We calculate the shear modulus, transverse speed of sound and Poisson's ratio of 9 crystals of space group R3 with PET-OMat-S, using UPET, and collect the results in the table below. Unlike the other columns, the mean atomic mass comes from the chemical formula, not from a calculation.

```
crystal    shear modulus (GPa)  transverse speed of sound (km/s)  mean atomic mass (u)  Poisson's ratio
Si5SnC6                 158.95                             6.276                    28            0.173
ScAl2BiO6                89.49                             3.779                    40            0.263
VCuGe2O6                 71.45                             3.547                    36            0.320
ZrMn2SnO6                70.77                             3.569                    42            0.306
Fe2RuBiO6                47.85                             2.587                    52            0.354
AlGa2As3                 38.81                             2.916                    65            0.240
Pt4Bi3Sb5                38.53                             1.842                   168            0.315
Pt4Bi5P3                 36.52                             1.748                   160            0.342
NaLiNb2O6                33.97                             2.873                    31            0.301
```

The shear modulus ranges from 33.97 GPa for NaLiNb2O6 up to 158.95 GPa for Si5SnC6. Sort the table by transverse speed of sound, and the shear modulus mostly increases along with it. NaLiNb2O6 and Pt4Bi3Sb5 go against the tendency. The transverse speed of sound of NaLiNb2O6 is higher (2.873 km/s, compared with 1.842 km/s), and still its shear modulus is lower: 33.97 GPa compared with 38.53 GPa.